Using UPET with PET-OMat-S+D3(BJ), we calculated the lattice parameter a, formation energy and maximum zone-centre phonon frequency without LO shift of 6 crystals of space group I4/m. The table summarizes the values. Whether all of these crystals can be made is not something these calculations can tell. Some of them are known only on paper.

| crystal | a (Å) | formation energy (eV/atom) | max. phonon at Γ, no LO shift (cm⁻¹) |
|---|---|---|---|
| In2Te5 | 8.005 | -0.2027 | 187 |
| Tl2Te5 | 7.962 | -0.0208 | 150 |
| Cs2ZnSnBr6 | 7.848 | -1.4836 | 169 |
| Cs2SrZnBr6 | 7.843 | -1.8722 | 172 |
| Cs2ZnPbBr6 | 7.833 | -1.5110 | 171 |
| Sc4InN5 | 7.142 | -1.6628 | 554 |

The formation energy and the lattice parameter a mostly move in the same direction. A crystal with a higher formation energy usually also has a larger lattice parameter a. Compare Tl2Te5 and In2Te5: the formation energy is higher for Tl2Te5 (-0.0208 eV/atom as opposed to -0.2027 eV/atom), yet the lattice parameter a of Tl2Te5 is smaller, at 7.962 Å against 8.005 Å. At the upper end of the formation energy values is Tl2Te5, with -0.0208 eV/atom. At the lower end is Cs2SrZnBr6, with -1.8722 eV/atom. Splitting the table by whether the crystals contain bromine gives 3 crystals with a mean formation energy of -1.6223 eV/atom, and a mean of -0.6288 eV/atom for the rest.